Calculations with SCAN in VASP provided the electron affinity and band gap of 7 sheets that contain antimony, which are summarized in the table below. The geometries were taken from an earlier relaxation with PBE.

```
crystal    electron affinity (eV)  band gap (eV)
Sb2Te3                      4.291            0.8
BiSbTe3                     4.540            0.8
Sb2TeSe2                    4.877            0.9
Sb2Se3                      4.492            0.9
ScSbTe2Se                   4.263            1.2
SbN                         3.039            2.0
SbAsN2                      3.019            2.1
```

There is a general tendency for the band gap to be smaller in crystals whose electron affinity is larger. Against this trend, Sb2TeSe2 has a larger electron affinity than Sb2Te3 (4.877 eV versus 4.291 eV), and still the band gap of Sb2TeSe2 is larger: 0.9 eV against 0.8 eV. Averaged over the 4 crystals that contain tellurium, the band gap is 0.9 eV. For the remaining crystals the average is 1.7 eV.